## Computed values of surface energy and mean nearest-neighbour distance across films with (110) faces

Calculations with MACE-MPA-0 in MACE 0.3.16 were carried out for 9 films with (110) faces. The table gives the resulting surface energy and mean nearest-neighbour distance.

| crystal | crystal structure | film | surface energy (J/m²) | mean nearest-neighbour distance (Å) |
|---|---|---|---|---|
| GaInN2(110) | I-42d | 3.4 Å | 1.16 | 1.9104 |
| MnNi2Sn(110) | Heusler | 4.3 Å | 1.20 | 2.5441 |
| ZrRu(110) | CsCl type | 18.3 Å | 1.86 | 2.8013 |
| NiPdSiGe(110) | Pmm2 | 9.4 Å | 0.64 | 2.4072 |
| FeCo2Pt3(110) | P4/mmm | 7.5 Å | 2.04 | 2.5779 |
| Li3In(110) | Fm-3m | 7.0 Å | 0.55 | 2.7538 |
| LiInAgPd(110) | F-43m | 9.0 Å | 0.82 | 2.7665 |
| AlCo(110) | CsCl type | 6.0 Å | 2.09 | 2.4275 |
| YInN2(110) | P4/mmm | 7.2 Å | 0.84 | 2.3611 |

In this table, the surface energy shows no clear dependence on the mean nearest-neighbour distance. The mean nearest-neighbour distance ranges from 1.9104 Å for GaInN2(110) to 2.8013 Å for ZrRu(110). Although the mean nearest-neighbour distance is almost identical for ZrRu(110) (2.8013 Å) and LiInAgPd(110) (2.7665 Å), the surface energy is 1.86 J/m² for the former and 0.82 J/m² for the latter.